Crystals that contain aluminium and their elastic constant C11 and shear modulus

Below you'll find 8 crystals that contain aluminium with their elastic constant C11 and shear modulus. These are calculated values. The method was MACE-MPA-0, run in MACE. The mean atomic mass was not calculated. It is read off from the formula of each crystal.

```
crystal     structure  mean atomic mass (u)  C11 (GPa)  shear modulus (GPa)
CrAlNi6        P4/mmm                  53.9      351.2                99.73
AlCuO2           P3m1                  30.6      192.4                35.99
Zn4Al7Ga          R3m                  43.3       96.0                23.08
Zr4AlCdC2       P-6m2                  66.0      213.9                58.61
Al2B2AsPN2       P3m1                  26.2      232.3                72.41
MnAlAgPt        F-43m                  96.2      153.0                25.94
Ca2AlRuO6       Fm-3m                  30.4      276.5                76.06
SrAl2SnO6       P-3m1                  35.6      164.8                44.99
```

Crystals with a higher elastic constant C11 mostly have a higher shear modulus as well. It is a tendency, not a strict rule. AlCuO2 is one case that doesn't fit. Its elastic constant C11 of 192.4 GPa is higher than the 164.8 GPa of SrAl2SnO6. Its shear modulus of 35.99 GPa is lower than the 44.99 GPa of SrAl2SnO6. For elastic constant C11, CrAlNi6 is at the top with 351.2 GPa. Zn4Al7Ga is at the bottom with 96.0 GPa.